Each row is one of 6 single layers, with its ionisation energy, band gap and electron affinity as calculated with HSE06@PBE in GPAW. Before any of these calculations, the crystal structures had been relaxed with PBE, which is another method.

```
crystal,ionisation energy (eV),band gap (eV),electron affinity (eV)
PbSb2Te4,5.4,1.157,4.221
Ge4Te3Se,4.5,1.278,3.232
GaP,5.8,2.107,3.705
PbI2,6.9,3.197,3.743
TeO2,6.8,3.704,3.141
Hg2WO4,7.2,4.014,3.222
```

Nothing in the table has a band gap above that of Hg2WO4, 4.014 eV, or below that of PbSb2Te4, 1.157 eV. Broadly, crystals with a higher ionisation energy also have a larger band gap, though not every pair follows this. Take PbSb2Te4 and Ge4Te3Se, though. The ionisation energy of PbSb2Te4 is higher, 5.4 eV to 4.5 eV, but its band gap, at 1.157 eV, is smaller than the 1.278 eV of Ge4Te3Se. The 3 crystals that contain tellurium have a mean band gap of 2.046 eV, and the rest a mean of 3.106 eV.